## Crystals that contain sulfur, computed band gaps

The table below lists the band gaps of 10 crystals that contain sulfur, calculated with TPSS in Quantum ESPRESSO 7.5. Structural relaxation was carried out separately, with PBE, before the present calculations. Unlike the other columns, the mean atomic mass is not obtained from the calculations but from the composition.

| crystal | structure | mean atomic mass (u) | band gap (eV) |
|---|---|---|---|
| Ba3WS6 | Fm-3m | 78.82 | 0.158 |
| ZrHf2TiS8 | C222 | 62.71 | 0.258 |
| CdZnS2 | R3m | 60.48 | 1.463 |
| CdZnS2 | P3m1 | 60.48 | 1.519 |
| BaSc2ZrS4 | C2/m | 55.84 | 0.000 |
| ZnS | P6_3mc | 48.72 | 2.255 |
| Zn3BeS4 | P-43m | 41.67 | 2.888 |
| LiNbS2 | P6_3/mmc | 40.99 | 0.706 |
| MgS | zinc blende | 28.18 | 3.597 |
| BeS | zinc blende | 20.54 | 3.279 |

MgS shows the largest band gap, 3.597 eV, whereas BaSc2ZrS4 shows the smallest, 0.000 eV. There is a general tendency for the band gap to be smaller in crystals whose mean atomic mass is higher. ZrHf2TiS8 and BaSc2ZrS4 run against this tendency. ZrHf2TiS8 has the higher mean atomic mass of the two (62.71 u against 55.84 u), yet its band gap is larger (0.258 eV against 0.000 eV). For Zn3BeS4 and LiNbS2 the mean atomic mass is 41.67 u and 40.99 u, nearly equal, whereas the band gap is clearly different, 2.888 eV and 0.706 eV.